Table of effective hole mass, effective electron mass and band gap for crystals of space group Pm

Below are calculated effective hole mass, effective electron mass and band gap for 14 crystals of space group Pm. The values come from LDA calculations run in CP2K 2026.2. The crystal structures had been relaxed beforehand with r2SCAN. Unlike the other columns, the mean atomic mass does not come from the calculations but from the formula.

```
crystal	hole mass (mₑ)	mean atomic mass (u)	electron mass (mₑ)	band gap (eV)
SiGe3Sn2N8	1.664	43	0.25	1.541
Sc3Al3B2N8	1.440	22	0.52	2.037
ScIn3N4	0.314	56	0.14	0.708
SiGe5N8	1.326	36	0.32	2.675
Al3Ga2In3N8	0.456	42	0.17	1.169
Sc3Al3GaBN8	1.616	26	0.33	2.370
Si3Ge2SnN8	1.198	33	0.39	2.747
YGaIn2N4	1.986	56	0.11	0.630
Mg5ZnTeSe3S2	0.463	51	0.17	1.270
Mg3Zn3TeSe3S2	0.379	58	0.14	0.947
Zn3PbTe2Se2	0.475	102	0.30	0.443
ScGaIn2N4	0.388	50	0.16	0.971
Al8SbAs7	0.281	54	0.14	1.163
AlIn3N4	0.178	53	0.07	0.393
```

Of all entries, the band gap is largest for Si3Ge2SnN8, at 2.747 eV, and smallest for AlIn3N4, at 0.393 eV. Mean atomic mass and band gap mostly move in opposite directions in this set.

The trend does not hold for Mg3Zn3TeSe3S2 compared with AlIn3N4. With a mean atomic mass of 58 u against 53 u, Mg3Zn3TeSe3S2 still has the larger band gap, 0.947 eV against 0.393 eV. A further exception: SiGe5N8 has the higher mean atomic mass (36 u against 22 u for Sc3Al3B2N8), yet its band gap is larger (2.675 eV against 2.037 eV). Compared with measurement, LDA band gaps are usually too small.